For 6 crystals of space group Fm-3m, the effective electron mass and lattice parameter a were calculated with RPBE using SIESTA, and the results are given in the table.

\begin{tabular}{lrr}
\hline
crystal & electron mass (mₑ) & a (Å) \\
\hline
K2CuBiBr6 & 0.296 & 11.18 \\
Cs2LaTlCl6 & 4.956 & 11.85 \\
Cs2PbCl6 & 0.685 & 10.94 \\
Rb2CdHgF6 & 0.419 & 9.21 \\
Cs2CdHgCl6 & 0.198 & 10.82 \\
Cs6TeSF2 & 0.275 & 11.88 \\
\hline
\end{tabular}

The effective electron mass is largest for Cs2LaTlCl6 (4.956 mₑ) and smallest for Cs2CdHgCl6 (0.198 mₑ). When the crystals are compared by lattice parameter a, no consistent pattern in the effective electron mass emerges. Averaged over the 3 crystals that contain chlorine, the effective electron mass is 1.946 mₑ. For the other crystals, the average is 0.330 mₑ.